Work function and mean nearest-neighbour distance of films with (110) faces, a worked exercise

The work function and mean nearest-neighbour distance of 9 films with (110) faces appear in the table that follows. They come from calculations with PBEsol, carried out in the unnamed code.

| crystal | crystal structure | film | work function (eV) | mean nearest-neighbour distance (Å) |
|---|---|---|---|---|
| Cu(110) | – | 9 Å, Cu at the surface | 4.478 | 2.46 |
| LaBiTe2O(110) | P4/nmm | 6.4 Å | 3.522 | 2.68 |
| Ti(110) | fcc | 17.2 Å | 3.380 | 2.81 |
| AlNiCu(110) | – | 12 Å, Al at the surface | 4.851 | 2.43 |
| In(110) | bcc | 10.5 Å | 3.848 | 3.15 |
| TiRu2Si(110) | Heusler | 6.3 Å | 4.501 | 2.51 |
| Mo(110) | bcc | 11.1 Å | 4.626 | 2.64 |
| Ta2RuW(110) | P4/mmm | 11.2 Å | 4.753 | 2.67 |
| Li4Cd2AgHg(110) | – | 9 Å, Hg at the surface | 3.898 | 2.78 |

The largest work function in the table belongs to AlNiCu(110), at 4.851 eV, and the smallest to Ti(110), at 3.380 eV. Crystals with a larger mean nearest-neighbour distance tend, on the whole, to have a smaller work function. Compare Ta2RuW(110) with Cu(110). The mean nearest-neighbour distance of Ta2RuW(110) is larger (2.67 Å against 2.46 Å), while its work function is larger (4.753 eV against 4.478 eV). The mean nearest-neighbour distance hardly distinguishes LaBiTe2O(110) (2.68 Å) from Ta2RuW(110) (2.67 Å), yet their work functions differ markedly, at 3.522 eV and 4.753 eV.